For 11 crystals of space group Fm-3m, the density and mean nearest-neighbour distance were calculated with PET-MAD-S 1.6+D3(BJ), using UPET 0.3.1, and the results are collected in the table. The mean atomic mass in the table is not a calculated result but follows directly from the formula.

```
crystal     density (g/cm³)  mean atomic mass (u)  mean nearest-neighbour distance (Å)
K2AgSbCl6             2.978                    52                                 2.84
K2InAgCl6             3.122                    51                                 2.75
K3Bi                  3.572                    82                                 3.67
Rb2InAgCl6            3.633                    61                                 2.76
Cs2InAgCl6            4.078                    70                                 2.78
Rb2TeBr6              4.185                    86                                 2.95
Cs2TeBr6              4.475                    97                                 2.97
Cs2InAgI6             5.100                   125                                 3.18
Li3Bi                 5.309                    57                                 2.86
Ba2TiSnO6             6.709                    54                                 2.16
SrTi2PbO6             6.784                    49                                 2.11
```

The mean nearest-neighbour distance spans from 2.11 Å for SrTi2PbO6 to 3.67 Å for K3Bi. Crystals with a higher mean atomic mass tend to have a larger mean nearest-neighbour distance as well. Rb2InAgCl6 and K2AgSbCl6 go against this tendency: Rb2InAgCl6 has the higher mean atomic mass (61 u against 52 u), yet its mean nearest-neighbour distance is smaller, 2.76 Å against 2.84 Å. The series K2InAgCl6 2.75 Å, Rb2InAgCl6 2.76 Å, Cs2InAgCl6 2.78 Å replaces one element by the next one down its group at each step, and the mean nearest-neighbour distance increases every time. Calculations of this kind do not show whether all of these crystals can be made, and some of them exist only on paper.